Using Quantum ESPRESSO 7.5 and revPBE, I worked out the minimum direct gaps of 7 crystals that contain nitrogen. The results are gathered in the table. The geometries were relaxed beforehand, using r2SCAN. The mean atomic mass in the table follows from the formula alone, not from any calculation.

```
crystal	structure	minimum direct gap (eV)	mean atomic mass (u)
YScIn2N4	Cm	1.32	52
Hf3Si3N8	P31c	2.68	52
Ga5In3N8	P3m1	0.49	50
Sc3Ga5N8	P3m1	2.18	37
Al3Ga5N8	P3m1	2.60	34
Si3Ge3N8	P31c	3.80	30
Al3P2N	P3m1	0.23	26
```

Here the minimum direct gap and the mean atomic mass appear to go their own ways. The largest minimum direct gap in the table belongs to Si3Ge3N8, at 3.80 eV, and the smallest to Al3P2N, at 0.23 eV.